Formation energy, Fermi velocity, lattice parameter a and density across crystals of space group R3m that contain nitrogen

We run PBEsol calculations in VASP 6.6.1 on 8 crystals of space group R3m that contain nitrogen and collect their formation energy, Fermi velocity, lattice parameter a and density in the table below.

| crystal | formation energy (eV/atom) | mean Fermi velocity (×10⁵ m/s) | a (Å) | density (g/cm³) |
|---|---|---|---|---|
| RuWN | -0.014 | 3.49 | 2.87 | 14.44 |
| WMoN | -0.319 | 4.06 | 2.87 | 13.71 |
| TiMoN | -0.925 | 3.74 | 2.96 | 7.31 |
| MnCoN2 | -0.329 | 2.46 | 2.98 | 6.34 |
| HfSiCN | -0.576 | 6.60 | 2.99 | 9.74 |
| VWCN | -0.445 | 4.57 | 3.01 | 11.25 |
| HfTiSiN | -1.192 | 4.71 | 3.07 | 8.25 |
| ZrHfSiN | -1.196 | 5.85 | 3.22 | 8.64 |

The Fermi velocity runs from 2.46 ×10⁵ m/s for MnCoN2 up to 6.60 ×10⁵ m/s for HfSiCN. When the Fermi velocity goes up, the lattice parameter a mostly goes up with it.

WMoN breaks this: its Fermi velocity is 4.06 ×10⁵ m/s against 2.46 ×10⁵ m/s for MnCoN2, so it has the higher Fermi velocity, yet its lattice parameter a of 2.87 Å is smaller than the 2.98 Å of MnCoN2. If we split the table, the 3 crystals that contain silicon average 5.72 ×10⁵ m/s in Fermi velocity, while the rest average 3.66 ×10⁵ m/s.